Calculations with HSE06@PBE in GPAW gave the electron affinity and minimum direct gap of 7 films that contain chlorine, which are listed in the table. Before these calculations, the structures were relaxed with PBEsol.

| crystal | crystal structure | film | electron affinity (eV) | minimum direct gap (eV) |
|---|---|---|---|---|
| Cd4SbPCl2(11-20) | – | 9 Å, Sb at the surface | 4.0 | 1.5 |
| LiAgCl2(110) | P4/mmm | 5.3 Å | 3.3 | 4.4 |
| NaAgBrCl(11-20) | R3m | 4.1 Å | 2.9 | 4.0 |
| Mg3H2Cl4(100) | – | 7 Å, Cl at the surface | 2.6 | 5.7 |
| Na2MgCl4(100) | Pbam | 13.7 Å | 2.5 | 5.3 |
| NaCl(001) | – | 14 Å, Na at the surface | 1.4 | 6.4 |
| NaClO3(001) | P2_1/m | 6.2 Å | 1.0 | 7.2 |

- Crystals with a larger electron affinity mostly had a smaller minimum direct gap.
- An exception appeared between LiAgCl2(110) and NaAgBrCl(11-20). The electron affinity was 3.3 eV for LiAgCl2(110) and 2.9 eV for NaAgBrCl(11-20), but the minimum direct gap was 4.4 eV and 4.0 eV, so the minimum direct gap of LiAgCl2(110) was larger.
- The minimum direct gap was largest for NaClO3(001), with 7.2 eV, and smallest for Cd4SbPCl2(11-20), with 1.5 eV.
- The mean minimum direct gap was 5.7 eV for the 4 crystals that contain sodium and 3.9 eV for all other entries.